## Data set of electron affinity, ionisation energy and band gap for films that contain indium

Here you will find calculated values of the electron affinity, ionisation energy and band gap for 6 films that contain indium. The calculations were done with RPBE in Quantum ESPRESSO. Structural relaxation was done beforehand with PBE, and the values here were calculated on those structures.

| crystal | crystal structure | film | electron affinity (eV) | ionisation energy (eV) | band gap (eV) |
|---|---|---|---|---|---|
| InN(10-10) | wurtzite | 12.4 Å | 4.732 | 4.98 | 0.3 |
| In3SbAsP(100) | Imm2 | 11.1 Å | 4.078 | 4.57 | 0.5 |
| InAs(110) | zinc blende | 6.6 Å | 4.214 | 4.82 | 0.6 |
| InBP2(11-20) | R3m | 7.4 Å | 4.267 | 4.90 | 0.6 |
| Lu2YSc3In3N9(010) | – | 7 Å, Lu at the surface | 2.639 | 3.89 | 1.2 |
| YScInN3(010) | – | 7 Å, Y at the surface | 2.473 | 3.73 | 1.3 |

As a general tendency, the band gap is smaller where the electron affinity is larger. Not every pair follows the trend. InBP2(11-20), whose electron affinity is larger than that of In3SbAsP(100) (4.267 eV versus 4.078 eV), has a band gap of 0.6 eV, which is larger than the 0.5 eV found for In3SbAsP(100).